## Crystals that contain hafnium: phonon-limited resistivity at 300 K, electron mean free path at 300 K, volume per atom and electron–phonon coupling constant

This table gives calculated values of the phonon-limited resistivity at 300 K, electron mean free path at 300 K, volume per atom and electron–phonon coupling constant for 8 crystals that contain hafnium. The calculations used r2SCAN as implemented in the unnamed plane-wave code.

| crystal | resistivity from phonons at 300 K (μΩ cm) | electron mean free path at 300 K (nm) | volume per atom (Å³) | electron–phonon coupling λ |
|---|---|---|---|---|
| Hf2AlC (R-3m) | 17 | 11 | 16.5 | 0.283 |
| Hf2Al3Ir (R-3m) | 24 | 7 | 16.6 | 0.371 |
| HfTiN2 (R3m) | 29 | 5 | 13.3 | 0.554 |
| HfTaNbC3 (Imm2) | 22 | 5 | 11.6 | 0.692 |
| HfTa3Si2 (Fmm2) | 34 | 4 | 16.5 | 0.436 |
| HfN (rock salt) | 16 | 4 | 11.6 | 0.965 |
| ZrHf3N4 (P4/mmm) | 17 | 4 | 11.7 | 0.919 |
| HfTi3N4 (Pmmm) | 25 | 3 | 10.1 | 0.777 |

On the whole, the crystals whose volume per atom is larger are those whose electron–phonon coupling constant is smaller. The trend does not hold everywhere. Compared with HfTi3N4, HfN has a larger volume per atom (11.6 Å³ against 10.1 Å³), but its electron–phonon coupling constant is larger (0.965 against 0.777).